Results for elemental crystals, density of states near the Fermi level and Fermi velocity

All 15 elemental crystals in the table were run with PW91 in FLEUR MaX-R8.1, and the columns give density of states near the Fermi level and Fermi velocity. For the structures themselves, a prior relaxation with PBEsol was used.

| crystal | structure | DOS within 0.2 eV of the Fermi level (states/eV per atom) | mean Fermi velocity (×10⁵ m/s) |
|---|---|---|---|
| Sc | hcp | 1.9 | 2.44 |
| Ni | bcc | 1.6 | 2.76 |
| Lu | hcp | 1.6 | 3.16 |
| Mn | fcc | 1.4 | 4.15 |
| Pd | bcc | 1.2 | 4.92 |
| Co | fcc | 1.1 | 3.79 |
| Rb | bcc | 0.9 | 7.33 |
| Rb | I4/mmm | 0.9 | 7.33 |
| Sb | fcc | 0.7 | 13.91 |
| Cr | bcc | 0.7 | 5.46 |
| Sb | bcc | 0.6 | 14.46 |
| Bi | Pm-3m | 0.5 | 17.14 |
| Tl | hcp | 0.4 | 11.28 |
| Cu | hcp | 0.3 | 10.01 |
| Ga | Cmce | 0.2 | 7.57 |

There is a tendency for density of states near the Fermi level and Fermi velocity to move in opposite directions: where the density of states near the Fermi level is higher, the Fermi velocity is usually lower. An exception shows up with Sb (bcc), whose density of states near the Fermi level of 0.6 states/eV per atom is higher than that of Ga (0.2 states/eV per atom). Its Fermi velocity, 14.46 ×10⁵ m/s, is nonetheless higher than the 7.57 ×10⁵ m/s of Ga. Sb (fcc) and Cu break the pattern as well. The density of states near the Fermi level of Sb (fcc) is higher, at 0.7 states/eV per atom compared with 0.3 states/eV per atom, but its Fermi velocity (13.91 ×10⁵ m/s) is higher than that of Cu (10.01 ×10⁵ m/s). Bi has the highest Fermi velocity here (17.14 ×10⁵ m/s), and Sc the lowest (2.44 ×10⁵ m/s).